**Transverse speed of sound and Young's modulus of crystals of space group P3m1**

We ran PBEsol calculations in VASP 6.6.1 for 13 crystals of space group P3m1. The table shows the resulting transverse speed of sound and Young's modulus. The mean atomic mass follows directly from each formula.

| crystal | transverse speed of sound (km/s) | mean atomic mass (u) | Young's modulus (GPa) |
|---|---|---|---|
| TaMo2CN2 | 4.4 | 68.8 | 543.2 |
| HfNbMo2N4 | 3.8 | 64.9 | 386.7 |
| InBPN | 3.9 | 42.7 | 193.7 |
| Al2CS | 4.7 | 24.5 | 147.7 |
| Be3CdSeS3 | 3.3 | 39.3 | 103.4 |
| BaGaSiH | 2.9 | 59.0 | 100.2 |
| AlGaIn2P4 | 3.0 | 56.3 | 96.9 |
| Ga4B2Sb3As3 | 2.4 | 74.2 | 83.4 |
| AlIn5As3P3 | 2.5 | 76.6 | 80.8 |
| Mg3AsP | 3.0 | 35.8 | 69.9 |
| AlGa2InSb4 | 2.2 | 96.0 | 63.7 |
| LaYSe3 | 1.6 | 92.9 | 39.8 |
| Cd3HgTe2Se2 | 1.5 | 118.9 | 37.9 |

Crystals with a higher transverse speed of sound mostly have a higher Young's modulus as well. Compare Al2CS (transverse speed of sound 4.7 km/s, Young's modulus 147.7 GPa) with HfNbMo2N4 (transverse speed of sound 3.8 km/s, Young's modulus 386.7 GPa). Here the crystal with the higher transverse speed of sound has the lower Young's modulus. The mean Young's modulus is 374.5 GPa for the 3 crystals that contain nitrogen. It is 82.4 GPa for all other entries.